**Computed values: density and volume per atom of crystals of space group P-6m2**

Calculations with PBE in the unnamed plane-wave code gave the density and volume per atom of 6 crystals of space group P-6m2. These values are collected in the table. Unlike the other columns, the mean atomic mass is fixed by the formula. It was not calculated.

| crystal | mean atomic mass (u) | density (g/cm³) | volume per atom (Å³) |
|---|---|---|---|
| Mg7Te | 37 | 2.46 | 25.1 |
| P | 31 | 2.90 | 17.7 |
| Zn5O3 | 47 | 4.92 | 15.8 |
| Li2Hg | 71 | 5.68 | 20.9 |
| Li2W | 66 | 6.67 | 16.4 |
| Mo3H | 72 | 8.95 | 13.4 |

In volume per atom, Mg7Te leads the table with 25.1 Å³. Mo3H comes last with 13.4 Å³. The density tends to fall as the volume per atom rises. It is mostly lower where the volume per atom is larger. Check Li2Hg and P for yourself. Li2Hg has the larger volume per atom (20.9 Å³, against 17.7 Å³ for P), yet its density (5.68 g/cm³) is higher than that of P (2.90 g/cm³). Density is mean atomic mass divided by volume per atom. Li2Hg has the larger volume per atom. Its mean atomic mass is also higher, 71 u against 31 u for P. The mass difference is large enough to make Li2Hg the denser crystal.